Each row of the table belongs to one of 12 crystals of space group I-4 and gives formation energy, entropy at 298 K, elastic constant C11 and Poisson's ratio, calculated with PET-OMAD-S in UPET 0.3.1.

| crystal | formation energy (eV/atom) | entropy at 298 K (J/(K·mol of atoms)) | C11 (GPa) | Poisson's ratio |
|---|---|---|---|---|
| TiSnS4 | −0.6687 | 33.7 | 21.46 | 0.2280 |
| ZnGa2Te4 | −0.3312 | 42.4 | 49.64 | 0.2405 |
| Ga2CdS4 | −0.7061 | 30.7 | 59.41 | 0.2622 |
| Ga2HgSe4 | −0.4887 | 40.1 | 49.88 | 0.2657 |
| ZnAlInSe4 | −0.6779 | 36.7 | 54.16 | 0.2531 |
| AlInCdSe4 | −0.6533 | 38.4 | 45.51 | 0.2685 |
| AlInHgSe4 | −0.5511 | 40.4 | 44.14 | 0.2712 |
| Ga2HgTe4 | −0.2602 | 45.7 | 41.36 | 0.2533 |
| ZnIn2Te4 | −0.3248 | 45.4 | 45.13 | 0.2721 |
| Al2HgTe4 | −0.3362 | 42.1 | 41.95 | 0.2472 |
| Al2HgS4 | −0.8464 | 29.2 | 59.17 | 0.2620 |
| AlGaHgS4 | −0.7155 | 30.8 | 60.60 | 0.2549 |

The elastic constant C11 is highest for AlGaHgS4 (60.60 GPa) and lowest for TiSnS4 (21.46 GPa). On the whole, the crystals with a higher elastic constant C11 are those with a lower formation energy, with some exceptions. ZnGa2Te4 runs against this: its elastic constant C11 is higher than that of TiSnS4 (49.64 GPa against 21.46 GPa), yet its formation energy, −0.3312 eV/atom, is higher than the −0.6687 eV/atom of TiSnS4. These calculations say nothing about whether each crystal can be made, and a few exist only on paper.